# Transverse speed of sound and elastic constant C11 of crystals of space group Pm-3m

For 16 crystals of space group Pm-3m, the transverse speed of sound and elastic constant C11 given here were calculated with PET-OMat-S, using UPET.

```
crystal	transverse speed of sound (km/s)	C11 (GPa)
Ca3AsBr3	2.6	80.1
Cd4Te3S	1.9	89.6
Sn3PbSe4	1.9	114.8
Y3TlC	3.1	167.5
Gd3AlGe	3.0	171.6
Mn3InC	2.7	199.2
Sc3InC	4.2	201.0
Sc3SnC	4.1	220.0
MgMn3C	3.5	231.0
TlCo3N	2.6	285.2
Ti3CdC	4.1	292.6
ZnFe3C	3.4	363.4
EuB6	4.2	410.9
Fe3GeC	3.7	420.8
Zr3VC4	5.0	468.4
V4CN3	5.1	586.3
```

For most pairs of crystals in the table, the one with the higher elastic constant C11 also has the higher transverse speed of sound. An exception is ZnFe3C compared with Sc3InC: its elastic constant C11 is higher, 363.4 GPa against 201.0 GPa, yet its transverse speed of sound, 3.4 km/s, is lower than the 4.2 km/s of Sc3InC.